Calculations with PBE, performed in CP2K 2026.2, provide the lattice parameter c, Fermi velocity and volume per atom of the 9 crystals of the WC type tabulated below.

```
crystal  c (Å)  mean Fermi velocity (×10⁵ m/s)  volume per atom (Å³)
ZrGa     4.781                            3.34                  20.2
ZnAl     4.704                           14.84                  16.1
LiAl     4.636                            9.58                  16.3
IrMo     4.491                            5.78                  15.0
RhMo     4.459                            4.77                  14.9
LiPt     4.216                            8.49                  13.9
AlNi     3.823                            6.01                  12.6
WSi      3.509                            4.83                  15.0
BP       2.665                           14.19                  10.4
```

Among the entries, ZrGa has the largest lattice parameter c, at 4.781 Å, and BP has the smallest lattice parameter c, at 2.665 Å. The data suggest that volume per atom and lattice parameter c are linked, in the sense that a larger lattice parameter c is mostly found together with a larger volume per atom. The trend does not hold for all pairs. The volume per atom of WSi is larger than that of LiPt (15.0 Å³ against 13.9 Å³), but its lattice parameter c is smaller (3.509 Å against 4.216 Å). With a volume per atom of 14.9 Å³, RhMo is nearly matched by WSi (15.0 Å³) in this respect, yet the lattice parameter c differs markedly, being 4.459 Å for RhMo and 3.509 Å for WSi.